## Computed band gap and electron affinity of films with (11-20) faces that contain fluorine

The table below covers 10 films with (11-20) faces that contain fluorine. Its columns give the band gap and electron affinity. None of these values was measured. They come from r2SCAN calculations in VASP. The structures used here come from an earlier relaxation with PBE.

| crystal | crystal structure | film | band gap (eV) | electron affinity (eV) |
|---|---|---|---|---|
| CsRbF2(11-20) | R-3m | 8.4 Å | 5.1 | 0.4 |
| CsNaF2(11-20) | R-3m | 9.5 Å | 5.3 | 0.5 |
| CsLaNF(11-20) | R3m | 7.7 Å | 1.0 | 0.9 |
| CaClF(11-20) | P6_3/mmc | 7.8 Å | 6.1 | 1.3 |
| KCaCO3F(11-20) | P-6m2 | 7.7 Å | 4.5 | 1.5 |
| LuF3(11-20) | P-3m1 | 7.7 Å | 7.5 | 1.7 |
| Rb2SnF6(11-20) | P-3m1 | 9.3 Å | 5.7 | 2.9 |
| BaCeO2F2(11-20) | R3m | 4.1 Å | 2.4 | 3.0 |
| Pb2PF(11-20) | R-3m | 8.3 Å | 0.7 | 3.5 |
| BaSnF6(11-20) | R-3 | 11.4 Å | 5.8 | 3.9 |

BaSnF6(11-20) has the largest electron affinity in the table, at 3.9 eV. CsRbF2(11-20) has the smallest electron affinity, at 0.4 eV. There is no clear link between the electron affinity and the band gap here. Among the crystals that contain caesium, 3 in all, the mean electron affinity is 0.6 eV. Among the others it is 2.5 eV.